## Point defects in crystals that contain aluminium: gap between filled and empty levels and defect formation energy

Let us work through a set of 9 point defects in crystals that contain aluminium. Their gap between filled and empty levels and defect formation energy were calculated with SIESTA at the PBE level and are listed below.

```
crystal      crystal structure                                       defect  gap between filled and empty levels (eV)  defect formation energy (eV)
AlGa2In3As6                 Cm             O interstitial, cell of 37 atoms                                      0.04                         -1.51
AlGaPN                    P3m1          Al-on-Ga antisite, cell of 36 atoms                                      0.00                         -1.21
AlGaInAs3                 Imm2          In-on-Ga antisite, cell of 30 atoms                                      0.47                          0.26
AlGa2Sb2As                Imm2  Ga vacancy (next to 4 Sb), cell of 29 atoms                                      0.00                          2.06
ScAlGa2N4                 P3m1          Ga-on-Sc antisite, cell of 32 atoms                                      2.26                          2.35
AlBN2                       Cm             B interstitial, cell of 33 atoms                                      0.26                          3.55
Al2GaInO6                   R3    O vacancy (3-fold site), cell of 39 atoms                                      2.28                          4.85
RbAlSiO4                  P6_3                 Rb vacancy, cell of 41 atoms                                      0.00                          5.18
Al3GaO6                     R3                 Ga vacancy, cell of 39 atoms                                      0.00                          8.39
```

Comparing defect formation energy with gap between filled and empty levels, we find no clear relation between the two in this table.

Each defect is neutral, and any atom added or removed is exchanged with its pure element.